Crystals that contain germanium: band gaps

Using LC-ωPBE as implemented in VASP, the band gaps of 14 crystals that contain germanium were calculated. The results are shown below. The calculations start from structures that had been relaxed beforehand with HSE06. The column for mean atomic mass needs no calculation, since it follows from the chemical formula.

```
crystal,structure,band gap (eV),mean atomic mass (u)
MgGeAs2,I-42d,5.845,61.69
Ca2GeO4,I4/mmm,10.676,30.97
ZnGeO3,R3c,9.348,37.20
Mg2Ge2SbAs3,C2,5.393,67.55
MgGeSbAs,P-4,5.474,73.40
CdAg2GeS4,Pmn2_1,6.813,66.13
MgGeSb2,I-42d,5.056,85.11
GeTe2,P4_12_12,5.458,109.28
Mg2Ge2Sb3As,C2,5.105,79.26
Ag2GeS3,Cmc2_1,6.908,64.09
Zn4Si3GeO12,R3,11.061,30.52
Cd2Ag4GeSnS8,Pm,6.602,69.01
Si3Ge3N8,R3,10.611,29.59
Zn4SiGe3O12,R3,9.849,34.97
```

The band gap and the mean atomic mass tend to move in opposite directions: a larger band gap usually comes with a lower mean atomic mass. For MgGeSbAs (band gap 5.474 eV, mean atomic mass 73.40 u) and Mg2Ge2SbAs3 (band gap 5.393 eV, mean atomic mass 67.55 u), the tendency fails: the larger band gap belongs to MgGeSbAs, yet its mean atomic mass is higher.

A further case of this kind is CdAg2GeS4 compared with MgGeAs2. Although CdAg2GeS4 has the larger band gap of the two, at 6.813 eV against 5.845 eV, its mean atomic mass is higher, at 66.13 u against 61.69 u. The band gap ranges from 5.056 eV for MgGeSb2 to 11.061 eV for Zn4Si3GeO12. MgGeSbAs and GeTe2 differ little in band gap (5.474 eV and 5.458 eV) but clearly in mean atomic mass (73.40 u and 109.28 u).